Calculated shear modulus, effective electron mass, bulk modulus and minimum direct gap of crystals of four elements

This step of the workflow collects the shear modulus, effective electron mass, bulk modulus and minimum direct gap of 14 crystals of four elements, each calculated with PBE using VASP.

| crystal | structure | shear modulus (GPa) | electron mass (mₑ) | bulk modulus (GPa) | minimum direct gap (eV) |
|---|---|---|---|---|---|
| Cs2NaInF6 | Fm-3m | 16.9 | 0.575 | 32.4 | 5.3 |
| YScAl2O6 | P-3m1 | 91.3 | 0.420 | 182.4 | 4.1 |
| Al2Ga2SiO8 | C2/m | 97.2 | 0.369 | 172.8 | 3.2 |
| Al6Cd4SO12 | I-43m | 33.8 | 0.375 | 97.5 | 2.8 |
| LiTa2AgO6 | R3 | 58.7 | 1.015 | 110.8 | 2.4 |
| RbScPBr | R3m | 16.6 | 1.390 | 32.6 | 2.1 |
| Rb2TaNbO6 | Fm-3m | 120.1 | 0.404 | 177.3 | 1.7 |
| CaMgZnN2 | P2/c | 74.5 | 0.178 | 109.0 | 1.3 |
| Mg2Cd2TeSe3 | Pmm2 | 14.7 | 0.128 | 41.9 | 1.0 |
| KNbAg2S4 | I-42m | 6.7 | 0.466 | 32.0 | 0.9 |
| V4Co4Si3Sn | P-43m | 90.8 | 0.437 | 179.4 | 0.8 |
| Al4SbAs2P | P-42m | 37.9 | 0.168 | 64.9 | 0.6 |
| Be2Hg2SeS3 | P3m1 | 24.4 | 0.106 | 60.3 | 0.5 |
| Zn4HgTeSe4 | Imm2 | 22.5 | 0.048 | 50.5 | 0.4 |

As a general tendency, the shear modulus and the bulk modulus rise together: crystals whose shear modulus is higher usually have a higher bulk modulus. This does not hold for Cs2NaInF6 and Mg2Cd2TeSe3. Although Cs2NaInF6 has the higher shear modulus of the two (16.9 GPa against 14.7 GPa), its bulk modulus is lower, at 32.4 GPa against 41.9 GPa.